Effective hole mass and birefringence in a set of crystals that contain vanadium

For 8 crystals that contain vanadium, the effective hole mass and birefringence were calculated with r2SCAN using the unnamed plane-wave code, and the results are given below.

```
crystal           hole mass (mₑ)  birefringence, extraordinary less ordinary index
LuVO4 (I4_1/amd)             6.7                                             0.179
VGa3O7 (R3m)                 2.0                                            -0.002
LaYV2O8 (I-4)                2.3                                            -0.080
LuYV2O8 (I-4)                2.2                                            -0.103
YV2InO8 (I-4)                2.4                                            -0.115
YScV2O8 (I-4)                2.0                                            -0.127
YV2AlO8 (I-4)                1.7                                            -0.146
YV2GaO8 (I-4)                1.8                                            -0.189
```

Among these crystals, the effective hole mass is largest for LuVO4 (6.7 mₑ) and smallest for YV2AlO8 (1.7 mₑ). Crystals with a higher birefringence mostly have a larger effective hole mass as well. An exception is VGa3O7, whose birefringence of -0.002 is higher than that of YV2InO8 (-0.115), while its effective hole mass, 2.0 mₑ, is smaller than that of YV2InO8, 2.4 mₑ. For YV2AlO8 1.7 mₑ, YV2GaO8 1.8 mₑ, YV2InO8 2.4 mₑ, one element goes down its group from crystal to crystal, and each step raises the effective hole mass.